Using PBE in GPAW 26.7.0, we calculated the band gap and formation energy of 10 crystals that contain chlorine, and the results are collected in the table below. The mean atomic mass in the table is not a calculated result, but follows directly from each formula.

| crystal | structure | band gap (eV) | mean atomic mass (u) | formation energy (eV/atom) |
|---|---|---|---|---|
| Cs2BaPbCl6 | P4/mmm | 2.80 | 82.30 | -1.93 |
| LiCl | wurtzite | 5.92 | 21.20 | -1.88 |
| Na2Li4MnCl8 | I4/mmm | 2.38 | 27.49 | -1.68 |
| CsRbSn2Cl6 | P4/mmm | 0.99 | 66.85 | -1.46 |
| Rb2TeCl6 | Fm-3m | 2.64 | 56.80 | -1.34 |
| NaAgBrCl | R3m | 2.21 | 61.55 | -1.08 |
| NaZnHCl2 | Pmmm | 2.29 | 32.06 | -0.94 |
| Tl2SnPbICl5 | Pmmm | 1.02 | 103.88 | -0.94 |
| MgCuPCl | I-4m2 | 0.00 | 38.57 | -0.49 |
| Ag3AuCl4 | P-43m | 0.74 | 82.80 | -0.33 |

A higher formation energy tends to go with a smaller band gap in this table. The trend is not without exceptions. The formation energy of NaZnHCl2 is higher than that of CsRbSn2Cl6, -0.94 eV/atom compared with -1.46 eV/atom, but the band gap of NaZnHCl2 is larger: 2.29 eV against 0.99 eV.